Using VASP at the PBE+D3(BJ) level, we calculated the outward shift of the neighbours, density of states near the Fermi level and defect formation energy of 9 selenium vacancies in crystals that contain sulfur. The results are tabulated below.

```
crystal      crystal structure                                      defect  mean outward shift of neighbours (Å)  DOS within 0.4 eV of the Fermi level (states/eV per atom)  defect formation energy (eV)
TiPt3Se7S                   Pm  Se vacancy (site 6 of 7), cell of 23 atoms                                  0.01                                                        0.3                           2.0
Pt2Se3S                   P3m1  Se vacancy (site 1 of 3), cell of 23 atoms                                 -0.01                                                        0.3                           2.1
Pt4Se5S3                  P3m1  Se vacancy (site 2 of 5), cell of 35 atoms                                 -0.01                                                        0.2                           2.0
Pt4Te2Se3S3                 Pm  Se vacancy (site 2 of 3), cell of 23 atoms                                 -0.02                                                        0.3                           1.9
Pt3TeSe2S3                  Cm  Se vacancy (site 2 of 2), cell of 26 atoms                                 -0.04                                                        0.3                           1.8
NbW3Se4S4                 P3m1  Se vacancy (site 3 of 4), cell of 35 atoms                                 -0.05                                                        0.2                           3.2
NbWSe2S2                  P3m1  Se vacancy (next to 3 W), cell of 23 atoms                                 -0.06                                                        0.4                           3.4
TaWSe2S2                  P3m1  Se vacancy (next to 3 W), cell of 23 atoms                                 -0.06                                                        0.4                           3.4
TaWSeS3                   P3m1                Se vacancy, cell of 23 atoms                                 -0.06                                                        0.4                           3.2
```

The 4 crystals that contain tungsten have a mean outward shift of the neighbours of -0.06 Å, compared with -0.01 Å for the rest. Sorting the table by outward shift of the neighbours shows the defect formation energy generally decreasing, with some exceptions. The tendency does not hold for the Se vacancy in TiPt3Se7S and the Se vacancy in Pt3TeSe2S3. The outward shift of the neighbours is 0.01 Å for the Se vacancy in TiPt3Se7S and -0.04 Å for the Se vacancy in Pt3TeSe2S3, while the defect formation energy is 2.0 eV and 1.8 eV respectively, so the defect formation energy of the Se vacancy in TiPt3Se7S is higher.